Calculated volume per atom, density and density of states near the Fermi level of crystals of two elements

We report the calculated volume per atom, density and density of states near the Fermi level of 7 crystals of two elements. All values come from PBEsol runs in VASP.

| crystal | structure | volume per atom (Å³) | density (g/cm³) | DOS within 0.2 eV of the Fermi level (states/eV per atom) |
|---|---|---|---|---|
| NaGa4 | I4/mmm | 19.5 | 5.148 | 0.21 |
| AlNi2 | P-3m1 | 11.2 | 7.143 | 0.56 |
| NbZn2 | cubic Laves | 14.5 | 8.563 | 0.36 |
| GdCd | CsCl type | 25.6 | 8.743 | 1.10 |
| Ni3Ge | P6_3/mmc | 11.0 | 9.413 | 0.65 |
| GaRu | Pnma | 14.5 | 9.804 | 1.08 |
| NbW2 | cubic Laves | 17.2 | 14.859 | 1.15 |

Crystals with a higher density tend to have a higher density of states near the Fermi level as well. NbZn2 departs from this trend: its density of 8.563 g/cm³ exceeds the 7.143 g/cm³ of AlNi2, yet its density of states near the Fermi level of 0.36 states/eV per atom is lower than the 0.56 states/eV per atom of AlNi2. Among these crystals, the density of states near the Fermi level of NbW2 is highest, at 1.15 states/eV per atom. That of NaGa4 is lowest, at 0.21 states/eV per atom.